The electron affinity, band gap and ionisation energy given here for 14 films that contain aluminium are calculated values (HSE06@PBE, GPAW 26.7.0). All crystal structures were relaxed beforehand with PBEsol.

```json
[
  {"crystal": "AlGa2Sb3(110)", "crystal structure": "C222_1", "film": "5.8 Å", "electron affinity (eV)": 3.945, "band gap (eV)": 0.6, "ionisation energy (eV)": 4.6},
  {"crystal": "GaAlAs2(11-20)", "crystal structure": "R3m", "film": "6.0 Å", "electron affinity (eV)": 4.712, "band gap (eV)": 0.8, "ionisation energy (eV)": 5.5},
  {"crystal": "Al4Ga2Bi3Sb3(11-20)", "crystal structure": "–", "film": "9 Å, Bi at the surface", "electron affinity (eV)": 3.588, "band gap (eV)": 1.0, "ionisation energy (eV)": 4.6},
  {"crystal": "AlGaInP3(010)", "crystal structure": "Imm2", "film": "9.9 Å", "electron affinity (eV)": 4.141, "band gap (eV)": 1.6, "ionisation energy (eV)": 5.8},
  {"crystal": "Al2GaP3(11-20)", "crystal structure": "P3m1", "film": "9.7 Å", "electron affinity (eV)": 4.403, "band gap (eV)": 1.7, "ionisation energy (eV)": 6.1},
  {"crystal": "AlP(110)", "crystal structure": "zinc blende", "film": "7.7 Å", "electron affinity (eV)": 4.161, "band gap (eV)": 2.1, "ionisation energy (eV)": 6.3},
  {"crystal": "Al2AsP(11-20)", "crystal structure": "P3m1", "film": "15.7 Å", "electron affinity (eV)": 3.568, "band gap (eV)": 2.3, "ionisation energy (eV)": 5.8},
  {"crystal": "AlGaInN3(010)", "crystal structure": "Cm", "film": "9.7 Å", "electron affinity (eV)": 3.979, "band gap (eV)": 2.4, "ionisation energy (eV)": 6.3},
  {"crystal": "Al4GaAs5(100)", "crystal structure": "Imm2", "film": "4.0 Å", "electron affinity (eV)": 3.442, "band gap (eV)": 2.5, "ionisation energy (eV)": 6.0},
  {"crystal": "AlGa5N6(10-10)", "crystal structure": "P31m", "film": "4.8 Å", "electron affinity (eV)": 3.770, "band gap (eV)": 2.7, "ionisation energy (eV)": 6.4},
  {"crystal": "Al3InN4(010)", "crystal structure": "Cm", "film": "6.4 Å", "electron affinity (eV)": 3.486, "band gap (eV)": 2.9, "ionisation energy (eV)": 6.4},
  {"crystal": "AlBN2(010)", "crystal structure": "Cm", "film": "5.3 Å", "electron affinity (eV)": 2.691, "band gap (eV)": 3.2, "ionisation energy (eV)": 5.9},
  {"crystal": "YAlO3(11-20)", "crystal structure": "P3m1", "film": "9.9 Å", "electron affinity (eV)": 2.171, "band gap (eV)": 5.0, "ionisation energy (eV)": 7.2},
  {"crystal": "Al2O3(0001)", "crystal structure": "–", "film": "11 Å, Al at the surface", "electron affinity (eV)": 1.379, "band gap (eV)": 6.6, "ionisation energy (eV)": 7.9}
]
```

The largest electron affinity in the table is found for GaAlAs2(11-20), with 4.712 eV. The smallest electron affinity is that of Al2O3(0001), with 1.379 eV. A larger electron affinity is mostly accompanied by a smaller band gap in this table.

One deviation concerns Al2GaP3(11-20) and AlGa2Sb3(110): with 4.403 eV against 3.945 eV, Al2GaP3(11-20) has the larger electron affinity, yet its band gap, 1.7 eV, is larger than the 0.6 eV of AlGa2Sb3(110). The mean electron affinity is 3.998 eV over the 8 entries that contain gallium and 2.909 eV over all other entries.